### Effective electron mass and minimum direct gap of crystals that contain aluminium

Listed below are 8 crystals that contain aluminium with their effective electron mass and minimum direct gap, all calculated in SIESTA with LDA. The crystal structures were relaxed with PBEsol beforehand.

```
crystal            electron mass (mₑ)  minimum direct gap (eV)
ScAlCu2O4 (P-6m2)                0.64                    2.201
ZnAl2S4 (spinel)                 0.40                    2.330
Al2GaBN4 (I-42m)                 0.38                    3.035
AlGaO3 (R-3)                     0.33                    4.197
GaAl3N4 (Pm)                     0.29                    3.696
Al4SbAsP2 (Pmm2)                 0.27                    0.631
AlGa2N3 (R3)                     0.22                    2.740
AlGa5N6 (R3)                     0.20                    2.405
```

No clear link between the effective electron mass and the minimum direct gap appears in these data. The 5 crystals that contain gallium have a mean effective electron mass of 0.28 mₑ. The others average 0.44 mₑ. ScAlCu2O4 has the largest effective electron mass in the table (0.64 mₑ). The smallest belongs to AlGa5N6 (0.20 mₑ).